Calculated maximum shift of a host atom and maximum gap near the Fermi level are given here for 10 point defects in crystals that contain aluminium. The method is r2SCAN, and the program is VASP 6.6.1.

```
crystal,crystal structure,defect,max. shift of a host atom (Å),max. gap near the Fermi level (eV)
AlGa5Sb6,C222,"Ga vacancy (site 3 of 3), cell of 23 atoms",0.2,0.4
GaAlAs2,R3m,"As vacancy (next to 4 Ga), cell of 31 atoms",0.4,0.3
Al3Ga2In3N8,P3m1,"N vacancy (site 6 of 8), cell of 47 atoms",0.3,0.9
Sc3Al4GaN8,Cm,"Al vacancy (site 1 of 4), cell of 31 atoms",1.0,1.9
AlGaAsP,Pmm2,"As-on-Al antisite (site 3 of 3), cell of 24 atoms",0.1,0.4
Sc3AlN4,P-43m,"N vacancy, cell of 31 atoms",0.1,0.7
Al2GaAs3,Cm,"As vacancy (site 3 of 6), cell of 35 atoms",0.5,0.8
Al3AsP2,P3m1,"Al-on-P antisite (site 2 of 2), cell of 24 atoms",0.2,0.3
AlIn2N3,P3m1,"In vacancy (site 3 of 4), cell of 35 atoms",0.2,0.3
Al2InN3,P3m1,"F interstitial, cell of 37 atoms",0.1,1.9
```

Across this table, knowing the maximum gap near the Fermi level of a crystal says little about its maximum shift of a host atom. The mean maximum shift of a host atom is 0.4 Å for crystals that contain gallium. There are 6 of them. The remaining crystals average 0.2 Å.